This table gathers calculated values of volume per atom and density for 16 crystals of space group P2/m that contain oxygen. The calculations used PBEsol and were run in VASP. The mean atomic mass is set by the formula, not by the calculations.

| crystal | volume per atom (Å³) | density (g/cm³) | mean atomic mass (u) |
|---|---|---|---|
| Na3Fe3GeO8 | 10.8 | 4.492 | 29 |
| Ni2AuSbO4 | 12.5 | 8.296 | 63 |
| TiV3O8 | 9.8 | 4.620 | 27 |
| HfNbRu2O8 | 11.2 | 7.413 | 50 |
| Zr3GeO8 | 11.9 | 5.501 | 40 |
| Sc2CuAgO4 | 13.1 | 5.153 | 41 |
| LuYO3 | 12.9 | 8.021 | 62 |
| Zn2AuSbO4 | 13.8 | 7.747 | 64 |
| HfW2MoO8 | 11.4 | 9.324 | 64 |
| Zr2SiGeO8 | 10.7 | 5.308 | 34 |
| Ti3GeO8 | 10.1 | 4.699 | 29 |
| V3WO8 | 10.1 | 6.368 | 39 |
| HfTiMo2O8 | 11.3 | 6.669 | 46 |
| Hf3GeO8 | 11.6 | 8.762 | 61 |
| Ge3SnO8 | 10.1 | 6.366 | 39 |
| Co2NiCuO4 | 9.5 | 6.653 | 38 |

In this set, the volume per atom spans 9.5 Å³ (Co2NiCuO4) to 13.8 Å³ (Zn2AuSbO4). As a general tendency, the volume per atom is larger in crystals whose mean atomic mass is higher.

The trend does not hold for HfW2MoO8 and Sc2CuAgO4. Although HfW2MoO8 has the higher mean atomic mass (64 u versus 41 u), its volume per atom of 11.4 Å³ is smaller than the 13.1 Å³ of Sc2CuAgO4. Down a single group of the periodic table, the volume per atom goes up and down: Ti3GeO8 10.1 Å³, Zr3GeO8 11.9 Å³, Hf3GeO8 11.6 Å³.